**Survey of volume per atom and density across crystals of two elements**

The following 8 crystals of two elements were calculated with PBE. The program was the unnamed code. The table shows their volume per atom and density. The column for mean atomic mass is taken from the formula alone, not from the calculations.

| crystal | structure | volume per atom (Å³) | density (g/cm³) | mean atomic mass (u) |
|---|---|---|---|---|
| CaTa3 | Cu3Au type | 20.5 | 11.8 | 146 |
| BeTe2 | Ibam | 26.1 | 5.6 | 88 |
| Na4Bi | Im-3m | 40.8 | 2.5 | 60 |
| FeCo4 | P3m1 | 10.9 | 8.9 | 58 |
| SnO2 | Cmm2 | 12.6 | 6.6 | 50 |
| MgV3 | Cu3Au type | 14.9 | 4.9 | 44 |
| GeCl5 | P4/mmm | 27.7 | 2.5 | 42 |
| Ti3Al2 | P6/mmm | 23.7 | 2.8 | 40 |

An inverse trend is visible. Crystals with a larger volume per atom mostly show a lower density. CaTa3 is an exception. Its volume per atom is larger than that of SnO2 (20.5 Å³ against 12.6 Å³). Yet its density, 11.8 g/cm³, is higher than that of SnO2, 6.6 g/cm³.

CaTa3 has the larger volume per atom, yet it is the denser of the two. The reason is the mass of its atoms. Their mean mass is 146 u, against 50 u for SnO2. Density is mean atomic mass over volume per atom, so the heavier atoms decide the matter. Of all entries, Na4Bi has the largest volume per atom (40.8 Å³). At the other end stands FeCo4, with 10.9 Å³.